Band gaps for crystals of space group R3c

The table lists the band gaps of 9 crystals of space group R3c, calculated with rSCAN in GPAW. The crystal structures were relaxed beforehand with PBEsol. The mean atomic mass is taken from the formula, not from any calculation.

```
crystal  mean atomic mass (u)  band gap (eV)
LuAlO3                     50          6.034
LiTaO3                     47          4.240
GaInO3                     47          2.342
ScInO3                     42          3.467
AlInO3                     38          3.082
NaNbO3                     33          3.103
ScGaO3                     33          4.559
LiNbO3                     30          3.905
AlGaO3                     29          4.653
```

In this table, the band gap does not follow the mean atomic mass in any clear way. Of these crystals, LuAlO3 has the largest band gap, at 6.034 eV, and GaInO3 the smallest band gap, at 2.342 eV.